Table: band gaps of crystals of space group Cmcm

Using GPAW 26.7.0 at the HSE06@PBE level, we calculated the band gaps of 8 crystals of space group Cmcm. The values are listed below. The geometries come from an earlier relaxation with PBE. The mean atomic mass is determined by the formula and does not depend on the calculations.

| crystal | mean atomic mass (u) | band gap (eV) |
|---|---|---|
| ZnSn2O5 | 47.85 | 2.5 |
| KAuO2 | 67.02 | 3.2 |
| SrSnO3 | 50.87 | 3.7 |
| NaTaO3 | 50.39 | 5.7 |
| SrHfO3 | 62.82 | 5.7 |
| Al2O3 | 20.39 | 6.1 |
| LiClO4 | 17.73 | 8.0 |
| NaBF4 | 18.30 | 10.1 |

Crystals with a larger band gap tend to have a lower mean atomic mass, although the trend is not perfect. Compare SrHfO3 with ZnSn2O5: SrHfO3 has the larger band gap (5.7 eV against 2.5 eV) but the higher mean atomic mass (62.82 u against 47.85 u). NaBF4 has the largest band gap in the table, at 10.1 eV, whereas the smallest band gap belongs to ZnSn2O5, at 2.5 eV.